### How oxygen vacancies in crystals that contain oxygen compare in defect formation energy and outward shift of the neighbours

What follows are the calculated defect formation energy and outward shift of the neighbours of 17 oxygen vacancies in crystals that contain oxygen. The method was SevenNet-0+D3(BJ), and the program was SevenNet 0.13.0.

```
crystal    crystal structure                                               defect  defect formation energy (eV)  mean outward shift of neighbours (Å)
In2CdO4               spinel                          O vacancy, cell of 27 atoms                         3.968                                -0.016
Sc3GaO6                  R-3                          O vacancy, cell of 39 atoms                         6.181                                -0.110
TiSiN2O                   Cc                          O vacancy, cell of 29 atoms                         6.028                                -0.232
Hf3SnO8                P-43m            O vacancy (3-fold site), cell of 23 atoms                         4.629                                 0.089
ScAl2GaO6                 R3            O vacancy (site 2 of 2), cell of 39 atoms                         7.084                                 0.066
SiGe3N4O2                 P1           O vacancy (next to 2 Ge), cell of 29 atoms                         3.808                                -0.262
InGaZnO4                 R3m  O vacancy (next to 1 Ga and 3 In), cell of 27 atoms                         4.838                                 0.052
Na3Cu5O4                  Cm           O vacancy (next to 2 Cu), cell of 23 atoms                         4.132                                -0.034
K2TaNbO6                Pmm2            O vacancy (site 4 of 5), cell of 29 atoms                         5.021                                 0.128
Si3GeO8                 Cmmm            O vacancy (site 3 of 3), cell of 23 atoms                         7.145                                -0.012
ScTaO4                  C2/c            O vacancy (4-fold site), cell of 23 atoms                         6.336                                -0.054
LaOF                  P4/nmm                          O vacancy, cell of 23 atoms                         7.523                                 0.044
Mg3Zn2O5                C2/m  O vacancy (next to 5 Mg and 1 Zn), cell of 29 atoms                         6.783                                -0.032
MgSn3O4               P2_1/m            O vacancy (site 1 of 4), cell of 31 atoms                         3.635                                -0.004
Bi2SO2                I4/mmm                          O vacancy, cell of 24 atoms                         3.332                                 0.143
Zn5CdO6                 P3m1            O vacancy (site 1 of 6), cell of 35 atoms                         3.948                                -0.221
SiGeO4                  P2_1            O vacancy (site 3 of 4), cell of 23 atoms                         5.237                                -0.320
```

The O vacancy in Bi2SO2 has the largest outward shift of the neighbours in the table. The smallest belongs to the O vacancy in SiGeO4. For this set of crystals, the outward shift of the neighbours does not track the defect formation energy. The defect formation energy of the O vacancy in In2CdO4 is 3.968 eV, and that of the O vacancy in Zn5CdO6 is 3.948 eV. These are nearly the same. The outward shift of the neighbours, -0.016 Å against -0.221 Å, is clearly not. Split the table in two. The 4 crystals that contain silicon average -0.207 Å in outward shift of the neighbours, and the remaining ones average 0.004 Å. All defects here are neutral. Their energies assume that atoms are exchanged with the pure elements.